Formation energy, mean nearest-neighbour distance and band gap of crystals of space group I4/mcm

The table below lists the formation energy, mean nearest-neighbour distance and band gap of 9 crystals of space group I4/mcm. All values were calculated with PBE in SIESTA 5.4.2.

```
crystal  formation energy (eV/atom)  mean nearest-neighbour distance (Å)  band gap (eV)
Y5Ni2Bi                     -0.4545                                2.939           0.00
RbInTe2                     -0.7716                                3.098           1.05
Sr5Si3                      -0.5043                                3.102           0.00
TlSe                        -0.3048                                3.068           0.00
La5Si3                      -0.5949                                3.033           0.00
LiInTe2                     -0.5116                                3.012           0.33
AgAuF4                      -1.1621                                2.085           0.74
KInTe2                      -0.7530                                3.087           0.92
NaInTe2                     -0.6062                                3.041           0.53
```

For Sr5Si3, the mean nearest-neighbour distance is largest in the table, at 3.102 Å. For AgAuF4, it is smallest, at 2.085 Å. From these values, no clear connection between band gap and mean nearest-neighbour distance can be drawn. A single element is replaced by the next one down its group in the series LiInTe2 3.012 Å, NaInTe2 3.041 Å, KInTe2 3.087 Å, RbInTe2 3.098 Å. At each step, the mean nearest-neighbour distance rises. Measured band gaps are usually larger than those calculated with PBE.